In the table that follows, each of 10 crystals of three elements is listed with its volume per atom and density, as calculated in SIESTA 5.4.2 with RPBE.

```
crystal,structure,volume per atom (Å³),density (g/cm³)
HfSnO4,P-4m2,12.12,8.247
CoAg2O2,R-3m,12.82,7.944
CoAgO2,R-3m,11.35,7.270
ZrTiNi2,Heusler,15.28,6.968
CaHfO3,cubic perovskite,14.16,6.251
Sc3In2N5,C2/m,12.47,5.785
Ti7C2N5,C2/m,9.97,5.106
AlIn2As3,P3m1,28.69,4.643
Mg3In3Si2,Pm,24.04,4.089
Ti3SiO8,Cmmm,10.17,4.076
```

- The volume per atom does not follow the density in any obvious way here.
- The relation we need is simple. Density is the mean atomic mass divided by the volume per atom, and when these are expressed in u and Å³, the factor 1.6605 converts the quotient into g/cm³.
- Among the crystals, 3 contain indium. Their mean density is 4.839 g/cm³, against 6.552 g/cm³ for the others.
- Compare Mg3In3Si2 and Ti3SiO8. Their density is almost equal (4.089 g/cm³ and 4.076 g/cm³), while the volume per atom is 24.04 Å³ for the first and 10.17 Å³ for the second.
- Of all the crystals in the table, HfSnO4 has the highest density, 8.247 g/cm³, and Ti3SiO8 the lowest, 4.076 g/cm³.